## Crystals of space group P4/mmm: minimum optical phonon frequency, c-axis Drude plasma energy and basal-plane product of resistivity and mean free path

I ran PBE calculations in VASP 6.6.1 on 11 crystals of space group P4/mmm, and the table below collects their minimum optical phonon frequency, c-axis Drude plasma energy and basal-plane product of resistivity and mean free path.

```
crystal	min. optical phonon at Γ (cm⁻¹)	c-axis Drude plasma energy (eV)	basal-plane product of resistivity and mean free path (×10⁻¹⁶ Ω m²)
TaAl	211	6.416	15.688
Mn2CoNi	189	4.230	9.781
Al2Ir	186	5.411	10.487
Al2CoRu	174	4.775	9.621
AlCo2Mo	169	4.225	12.555
TaAlCo2	139	5.421	8.607
Ru2SiGe	127	5.215	14.056
Al2CuRh	125	6.920	15.085
TiAl2W	110	5.290	11.171
Al3RhIr2	90	4.264	20.665
Al5Ni	70	6.198	7.099
```

Sorting by c-axis Drude plasma energy does not bring the minimum optical phonon frequency into any recognisable order. For Mn2CoNi and Al3RhIr2, a near match in c-axis Drude plasma energy (4.230 eV, 4.264 eV) comes with a clear gap in minimum optical phonon frequency (189 cm⁻¹, 90 cm⁻¹).